**Summary of densities of states near the Fermi level for crystals that contain titanium**

Calculations with revPBE in FLEUR gave the densities of states near the Fermi level listed here for 9 crystals that contain titanium. The structures had been relaxed beforehand with PBEsol. The mean atomic mass followed directly from the chemical formula.

```
crystal            DOS within 0.2 eV of the Fermi level (states/eV per atom)  mean atomic mass (u)
TiB2 (P6/mmm)                                                            0.1                  23.2
Ti6AuIr (Pm-3)                                                           1.2                  84.5
Ti2ZnPd (P4/mmm)                                                         1.0                  66.9
Ti4WC5 (R-3m)                                                            0.2                  43.5
ZrHfTi2N4 (Pmmm)                                                         0.4                  52.7
ZrTi2TaSi4 (Cmmm)                                                        0.6                  60.0
TiTaC2 (P4/mmm)                                                          0.3                  63.2
Ti6AgIr (Pm-3)                                                           1.3                  73.4
Ti2SiGe (Cmmm)                                                           0.6                  49.1
```

Crystals with a higher density of states near the Fermi level mostly had a higher mean atomic mass as well. A counterexample was Ti2SiGe compared with TiTaC2. Its density of states near the Fermi level of 0.6 states/eV per atom exceeded the 0.3 states/eV per atom of TiTaC2, but its mean atomic mass of 49.1 u was lower than the 63.2 u of TiTaC2. Ti6AgIr had the highest density of states near the Fermi level, 1.3 states/eV per atom, and TiB2 the lowest, 0.1 states/eV per atom.